Ionisation energy, effective electron mass and energy above the bulk for single layers

Calculated ionisation energy, effective electron mass and energy above the bulk of 6 single layers are given below. Method: optB88-vdW. Program: CP2K.

```
crystal  ionisation energy (eV)  electron mass (mₑ)  energy above the bulk (J/m²)
CdH2O2                    4.689                 0.4                           0.6
WMoSe4                    5.317                 0.5                           0.4
WSe2                      5.291                 0.4                           0.4
HfSe2                     5.860                 0.3                           0.4
ZrNCl                     7.018                 0.6                           0.3
AlCl3                     8.205                 1.7                           0.3
```

In most cases, the higher the ionisation energy, the lower the energy above the bulk. Mean ionisation energy: 5.489 eV for the 3 crystals that contain selenium, 6.637 eV for the rest.